**Values of volume per atom and density calculated for crystals of space group P4/mmm that contain arsenic**

For 9 crystals of space group P4/mmm that contain arsenic, the volume per atom and density were calculated with PBE. The calculations were performed with VASP 6.6.1, and the results are collected in the table. The mean atomic mass is given for reference and is derived from the chemical formula alone.

```
crystal,volume per atom (Å³),mean atomic mass (u),density (g/cm³)
InAs3,21.3,85,6.63
In3As,26.2,105,6.63
Sb3As,25.1,110,7.28
BAs3,16.4,59,5.96
As2CO3,15.6,35,3.73
InAs,23.0,95,6.84
Ga3As4Se,20.9,73,5.85
SnAsTe3,39.8,115,4.81
B3As,9.7,27,4.58
```

The volume per atom is largest for SnAsTe3 (39.8 Å³) and smallest for B3As (9.7 Å³). The mean atomic masses and volumes per atom in the table are broadly correlated: crystals with a higher mean atomic mass mostly show a larger volume per atom. This trend is not followed by Sb3As and In3As. For Sb3As, the mean atomic mass is 110 u and the volume per atom is 25.1 Å³, while for In3As they are 105 u and 26.2 Å³. Thus the mean atomic mass of Sb3As is higher, but its volume per atom is smaller. It is known that PBE usually yields slightly larger volumes than measured. The resulting densities are therefore slightly too low.